## Calculated minimum direct gap and electron affinity of films with (111) faces

Table contents: minimum direct gap and electron affinity of 11 films with (111) faces, from PBEsol calculations performed with GPAW 26.7.0.

```
crystal        crystal structure                     film  minimum direct gap (eV)  electron affinity (eV)
Sn(111)                  diamond          7.5 Å, H-capped                      0.3                     4.4
Ge(111)                  diamond          6.5 Å, H-capped                      0.7                     3.9
Mg2Ge(111)          antifluorite                   18.4 Å                      0.8                     3.0
Li2S(111)           antifluorite                   13.1 Å                      3.6                     1.1
Ag2O(111)                  Pn-3m                    5.4 Å                      0.7                     4.7
C(111)                   diamond          4.1 Å, H-capped                      3.0                     1.0
Cs2GeCl6(111)              Fm-3m                   17.7 Å                      2.2                     4.3
Si(111)                  diamond          9.4 Å, H-capped                      1.7                     3.8
CaF2(111)               fluorite                   15.7 Å                      7.1                     1.3
Na4Ag2S3(111)                  –  11 Å, Ag at the surface                      0.7                     4.7
Cs2HfCl6(111)              Fm-3m                    5.9 Å                      4.3                     2.6
```

The minimum direct gap ranges from 0.3 eV for Sn(111) to 7.1 eV for CaF2(111). The data show a general trend of minimum direct gap falling with increasing electron affinity.

Compared with Mg2Ge(111), Cs2GeCl6(111) has a larger electron affinity (4.3 eV against 3.0 eV), while its minimum direct gap is larger (2.2 eV against 0.8 eV). A second exception is CaF2(111) against C(111): the electron affinity of CaF2(111) is larger (1.3 eV against 1.0 eV), yet its minimum direct gap is larger (7.1 eV against 3.0 eV).